Single layers: calculated mean nearest-neighbour distance and band gap

Calculated with PBE in CP2K 2026.2, the mean nearest-neighbour distance and band gap of 11 single layers are collected in the table below.

| crystal | mean nearest-neighbour distance (Å) | band gap (eV) |
|---|---|---|
| Ti4TeSe4S3 | 2.50 | 0.000 |
| TiWSe2S2 | 2.46 | 0.000 |
| W3MoTe4S4 | 2.54 | 0.988 |
| Ta2Nb2Se7O | 2.43 | 0.000 |
| GaSb | 2.58 | 0.000 |
| NbSnSe4 | 2.65 | 0.000 |
| TiMnBr2O2 | 2.19 | 0.000 |
| NbMoO4 | 2.05 | 0.000 |
| Mo2TeS3 | 2.48 | 1.280 |
| Mo2TeSe2S | 2.53 | 1.280 |
| CrClO | 2.11 | 0.855 |

The largest mean nearest-neighbour distance in the table belongs to NbSnSe4 (2.65 Å), the smallest to NbMoO4 (2.05 Å). No clear relation between band gap and mean nearest-neighbour distance shows up in this table.